Worked example on crystals that contain lutetium: longitudinal speed of sound, bulk modulus, Debye temperature and elastic constant C33

The table below listed the longitudinal speed of sound, bulk modulus, Debye temperature and elastic constant C33 of 11 crystals that contain lutetium, all calculated with PBEsol in VASP 6.6.1.

| crystal | longitudinal speed of sound (km/s) | bulk modulus (GPa) | elastic Debye temperature (K) | C33 (GPa) |
|---|---|---|---|---|
| LuTlTe2 (R-3m) | 2.9 | 37.02 | 173 | 62.61 |
| RbLuSe2 (R-3m) | 3.5 | 40.68 | 222 | 75.26 |
| LuTlS2 (R-3m) | 3.5 | 53.58 | 232 | 99.91 |
| LuCuS2 (P3m1) | 4.6 | 89.09 | 302 | 160.03 |
| LuScO3 (P3m1) | 5.4 | 171.22 | 338 | 202.37 |
| LuNi2Ge2 (I4/mmm) | 4.6 | 135.31 | 300 | 211.07 |
| Lu2ScAlO6 (R3) | 6.2 | 178.59 | 488 | 229.00 |
| LuAu2 (I4/mmm) | 3.4 | 126.93 | 217 | 244.30 |
| LuYCo6B4 (P6/mmm) | 6.8 | 230.05 | 592 | 337.72 |
| Lu2ScInN4 (I-4m2) | 6.2 | 187.60 | 527 | 344.83 |
| LuY2N3 (P-3m1) | 6.8 | 178.37 | 570 | 356.78 |

The table showed a tendency for the bulk modulus to be higher in crystals whose Debye temperature was higher. For LuTlS2 compared with LuAu2, the tendency was reversed. The Debye temperature was 232 K against 217 K, while the bulk modulus was 53.58 GPa against 126.93 GPa, so LuTlS2 had the higher Debye temperature and still the lower bulk modulus.